This table covers 15 crystals of two elements. The columns give maximum zone-centre phonon frequency without LO shift and density, calculated with PET-OMAD-S using UPET 0.3.1.

\begin{tabular}{lrrr}
\hline
crystal & structure & max. phonon at Γ, no LO shift (cm⁻¹) & density (g/cm³) \\
\hline
Si3Ge & R-3m & 525 & 2.94 \\
Mg2Ge & P4/nmm & 305 & 3.32 \\
Si5Sn3 & P-43m & 418 & 4.13 \\
Al5Ru & Pmmm & 428 & 4.39 \\
VP & NiAs type & 413 & 5.29 \\
MoB4 & Immm & 837 & 5.49 \\
NbSi & Cmmm & 396 & 6.50 \\
InSe & rock salt & 100 & 6.56 \\
La8Se & P-62m & 148 & 6.76 \\
Ru3Sb4 & C2/m & 236 & 9.64 \\
VRu & CsCl type & 162 & 9.64 \\
Hg2Ge & antifluorite & 65 & 11.09 \\
Ta2As3 & Pnma & 266 & 11.10 \\
WSi & CsCl type & 301 & 12.62 \\
LaAu3 & P4/mmm & 120 & 13.87 \\
\hline
\end{tabular}

Sorting by the density roughly sorts the crystals by the maximum zone-centre phonon frequency without LO shift in reverse. One exception involves WSi and InSe. Of the two, WSi has the higher density, 12.62 g/cm³ to 6.56 g/cm³. Its maximum zone-centre phonon frequency without LO shift, at 301 cm⁻¹, is higher than the 100 cm⁻¹ of InSe. LaAu3 has the highest density in the table, at 13.87 g/cm³. Si3Ge has the lowest, at 2.94 g/cm³.